Density, mean nearest-neighbour distance and formation energy for a set of crystals that contain niobium

Each row is one of 9 crystals that contain niobium. The columns give the density, mean nearest-neighbour distance and formation energy. These were calculated in UPET with PET-OMat-S.

| crystal | structure | density (g/cm³) | mean nearest-neighbour distance (Å) | formation energy (eV/atom) |
|---|---|---|---|---|
| Sc2ZrNbAg4 | Pmm2 | 7.529 | 2.93 | −0.0057 |
| NbMo | Cmmm | 9.265 | 2.79 | −0.0566 |
| Ta2NbAl6 | C222 | 6.748 | 2.72 | −0.1068 |
| Nb2MnGe | Ama2 | 8.391 | 2.55 | −0.1942 |
| Ta2NbCo9 | P-3m1 | 11.325 | 2.57 | −0.2113 |
| Ta2Nb3MoC6 | P3m1 | 9.990 | 2.22 | −0.4563 |
| TaNbC2 | P-3m1 | 10.916 | 2.24 | −0.5809 |
| HfTaNb2N4 | C2/m | 11.137 | 2.19 | −1.1911 |
| Ti3Nb2N5 | R-3m | 6.521 | 2.14 | −1.4369 |

- The largest value of the formation energy is −0.0057 eV/atom, for Sc2ZrNbAg4. The smallest is −1.4369 eV/atom, for Ti3Nb2N5.
- Crystals with a higher formation energy mostly have a larger mean nearest-neighbour distance.
- One exception is Nb2MnGe. It has a higher formation energy than Ta2NbCo9 (−0.1942 eV/atom against −0.2113 eV/atom), but a smaller mean nearest-neighbour distance (2.55 Å against 2.57 Å).